## Table of density, formation energy and volume per atom for crystals of space group P4/mmm

This table lists the density, formation energy and volume per atom of 9 crystals of space group P4/mmm, calculated with r2SCAN in VASP. Unlike the other columns, the mean atomic mass is simply worked out from each formula.

```
crystal     mean atomic mass (u)  density (g/cm³)  formation energy (eV/atom)  volume per atom (Å³)
LiZnH2                        19            3.411                       -0.03                  9.05
Al5Ni                         32            3.690                       -0.22                 14.52
CsCaIBr2                      92            3.759                       -2.23                 40.61
La2In8Rh                     118            7.763                       -0.59                 25.27
Al4CoNi2Pt                    60            8.104                       -0.72                 12.28
HfNbMo2N4                     65           10.126                       -0.89                 10.65
TaCu6W                        93           11.636                        0.35                 13.31
TaCo6W                        90           12.982                        0.03                 11.49
RuW                          142           15.984                        0.09                 14.80
```

Crystals with a higher mean atomic mass tend to have a larger volume per atom as well. Not every pair fits. The mean atomic mass of TaCo6W is higher than that of Al5Ni (90 u against 32 u), and still the volume per atom of TaCo6W is smaller (11.49 Å³ against 14.52 Å³). At 40.61 Å³, the volume per atom of CsCaIBr2 is the largest volume per atom here. The smallest volume per atom is that of LiZnH2, at 9.05 Å³.